## The electron affinity, ionisation energy and band gap of films with (0001) faces

Using GPAW at the PBE0@PBE level, we calculated the electron affinity, ionisation energy and band gap of 15 films with (0001) faces. The table summarizes the results. The structures used here were obtained from an earlier relaxation with PBEsol.

| crystal | crystal structure | film | electron affinity (eV) | ionisation energy (eV) | band gap (eV) |
|---|---|---|---|---|---|
| In2S3(0001) | R-3c | 11.7 Å | 5.39 | 7.77 | 2.380 |
| SiO2(0001) | P3_121 | 5.5 Å | 3.84 | 10.01 | 6.172 |
| MgGeO3(0001) | R-3 | 9.2 Å | 1.30 | 7.57 | 6.270 |
| AlGaO3(0001) | R-3 | 8.8 Å | 2.07 | 8.35 | 6.279 |
| Y2O3(0001) | R-3c | 5.0 Å | 0.76 | 4.94 | 4.185 |
| Al2O3(0001) | – | 9 Å, Al at the surface | 1.09 | 8.40 | 7.307 |
| Al3GaO6(0001) | – | 9 Å, Ga at the surface | 1.59 | 8.10 | 6.513 |
| Si3N4(0001) | P6_3/m | 4.4 Å | 3.72 | 7.13 | 3.410 |
| GaInO3(0001) | R-3 | 4.7 Å | 3.27 | 6.96 | 3.689 |
| Al2S3(0001) | R-3c | 5.4 Å | 3.30 | 6.96 | 3.654 |
| Rh2O3(0001) | R-3c | 9.2 Å | 4.04 | 6.43 | 2.388 |
| CaMg2Bi2(0001) | P-3m1 | 15.2 Å | 2.60 | 4.40 | 1.806 |
| CO2(0001) | P3_121 | 4.6 Å | 2.55 | 11.06 | 8.509 |
| SnO2(0001) | P3_121 | 10.4 Å | 5.01 | 9.09 | 4.072 |
| GeO2(0001) | P3_121 | 7.6 Å | 4.67 | 10.01 | 5.336 |

Crystals with a larger band gap tend to have a higher ionisation energy as well. The trend does not hold for Y2O3(0001) and In2S3(0001). Although the band gap of Y2O3(0001) is larger (4.185 eV versus 2.380 eV), its ionisation energy, 4.94 eV, is lower than that of In2S3(0001), 7.77 eV. For the 11 crystals that contain oxygen, the band gap averages 5.520 eV, compared with 2.812 eV for the rest.